**Calculated band gap and effective hole mass of crystals of four elements**

The table below lists the band gap and effective hole mass of 14 crystals of four elements, which I calculated with r2SCAN in the unnamed code.

```
crystal      structure  band gap (eV)  hole mass (mₑ)
Y2ScAlO6          C2/m           4.84             1.1
TaNbAg2O6           R3           2.31             1.9
ZnSiSbAs    I2_12_12_1           0.70             0.1
Mg2AlGa3O8          Cm           3.63             2.2
Al6SbAsP4         C222           1.50             0.3
SrSc2ZrO6       P4/mmm           1.69             1.0
SrSc2TiO6       P4/mmm           0.32             0.8
Pb4TeSO10           Cm           2.11             1.7
TaNbH2O6            R3           2.81             1.0
AlInAsP           P3m1           1.34             0.2
ScInB2O6           R-3           4.83             1.6
Zr2TiSnO8         Pmma           2.37             2.1
Li2TaNbO6           R3           4.06             1.9
LiLuRhSb         F-43m           0.77             0.2
```

In this set, the band gap is largest for Y2ScAlO6 and smallest for SrSc2TiO6. The band gap and the effective hole mass mostly rise together in this table: a larger band gap usually goes with a larger effective hole mass. The tendency does not hold for Y2ScAlO6 and Zr2TiSnO8. The band gap of Y2ScAlO6 is larger (4.84 eV, against 2.37 eV for Zr2TiSnO8). Its effective hole mass is smaller (1.1 mₑ, against 2.1 mₑ). The mean band gap is 2.90 eV among the 10 crystals that contain oxygen and 1.08 eV among the others.

Calculations of this kind cannot tell whether every crystal listed here can be synthesised, and some are known only as computed structures.